**Crystals of space group C2/m: minimum optical phonon frequency, volume per atom and longitudinal speed of sound**

For 13 crystals of space group C2/m, we calculated the minimum optical phonon frequency, volume per atom and longitudinal speed of sound with MACE-MPA-0, using MACE 0.3.16. The results are collected in the table that follows. The mean atomic mass was not computed in the calculations but derived from the formula.

```
crystal    mean atomic mass (u)  min. optical phonon at Γ (cm⁻¹)  volume per atom (Å³)  longitudinal speed of sound (km/s)
Mg2FeB6                      19                              135                   8.8                                 9.9
BaCa3O4                      40                               98                  16.1                                 6.1
ZrTi2MoC4                    41                               87                  11.0                                 9.1
Ti2TaNbO8                    41                              -55                  11.5                                 7.1
Zr4VCr2N7                    44                              107                  10.9                                 7.2
MgHfO3                       50                               69                  12.8                                 5.5
Co7Cu                        60                              130                  11.0                                 5.9
YCu3Au2O6                    64                               46                  15.3                                 3.8
Ba2Cu2O3                     64                               49                  21.9                                 3.7
Mg2Ag5                       84                               67                  18.2                                 3.7
FeNiW4B4                     89                              113                  10.4                                 6.6
ZrW5N6                       91                             -322                  11.0                                 5.8
TaMo7                       107                              146                  16.0                                 6.4
```

The longitudinal speed of sound and the volume per atom are broadly linked in an inverse way, in that crystals with a higher longitudinal speed of sound mostly show a smaller volume per atom. Compare BaCa3O4 and MgHfO3: the longitudinal speed of sound is higher for BaCa3O4 (6.1 km/s, against 5.5 km/s), while the volume per atom is larger (16.1 Å³, against 12.8 Å³). Another case of this kind involves ZrTi2MoC4 and FeNiW4B4. With a higher longitudinal speed of sound of 9.1 km/s against 6.6 km/s for FeNiW4B4, ZrTi2MoC4 might be expected to follow the tendency, yet its volume per atom of 11.0 Å³ is larger than the 10.4 Å³ found for FeNiW4B4. The 3 crystals that contain copper have a mean longitudinal speed of sound of 4.5 km/s, while the rest average 6.7 km/s. If any phonon frequency in the table is negative, the structure has an imaginary mode. That is enough to say that the crystal is not stable in this form.